Calculations with LDA+U in GPAW have given us the band gap and mean nearest-neighbour distance of 12 crystals that contain oxygen, which are set out in the table below.

```
crystal	band gap (eV)	mean nearest-neighbour distance (Å)
LaAlO3 (cubic perovskite)	3.48	2.0290
YVO4 (I4_1/amd)	3.20	1.7876
LaScO3 (cubic perovskite)	2.78	2.1576
CuScO2 (P6_3/mmc)	2.77	1.8725
LiCoO2 (R-3m)	2.49	1.9394
LiCoO2 (P6_3mc)	2.49	1.9323
FeH2O2 (P-3m1)	1.72	1.2080
BiFeO3 (P4mm)	1.54	1.9746
GaCuO2 (P6_3/mmc)	1.28	1.8654
ZnO (rock salt)	1.13	2.1020
CoO2 (CdI2 type)	0.63	1.8557
LiTiO2 (P4/mmm)	0.00	1.9619
```

The largest mean nearest-neighbour distance in the table belongs to LaScO3 (2.1576 Å), and the smallest to FeH2O2 (1.2080 Å). Knowing the mean nearest-neighbour distance of a crystal in this table tells us little about its band gap. LiCoO2 (P6_3mc) and LiTiO2 have almost the same mean nearest-neighbour distance (1.9323 Å and 1.9619 Å), yet their band gap differs clearly, at 2.49 eV and 0.00 eV.